**Formation energy and band gap of crystals of space group P2**

Below are 12 crystals of space group P2 with their formation energy and band gap. All values were calculated with r2SCAN using VASP.

```
crystal,formation energy (eV/atom),band gap (eV)
ScTa2AlO8,-3.352,4.046
HfSiO4,-3.279,5.151
Hf2TiGeO8,-3.198,3.499
Hf2WGeO8,-2.801,1.164
Na5In3O4,-1.171,0.000
In3Cu5O4,-0.537,0.000
TiVMoSi6,-0.470,0.000
ZrMoSi4,-0.434,0.000
AlGa2InP2N2,-0.397,0.000
In3Ag5O4,-0.376,0.000
Hf3WSi5Ge3,-0.324,0.000
AgAu2PdSn16,0.012,0.000
```

AgAu2PdSn16 has the highest formation energy (0.012 eV/atom), while ScTa2AlO8 has the lowest formation energy (-3.352 eV/atom). As a tendency, a larger band gap goes with a lower formation energy.

For HfSiO4 and ScTa2AlO8 the order is different: HfSiO4 has the larger band gap (5.151 eV versus 4.046 eV), while its formation energy (-3.279 eV/atom) is higher than that of ScTa2AlO8 (-3.352 eV/atom). The mean formation energy is -2.102 eV/atom over the 7 crystals that contain oxygen and -0.323 eV/atom over the remainder.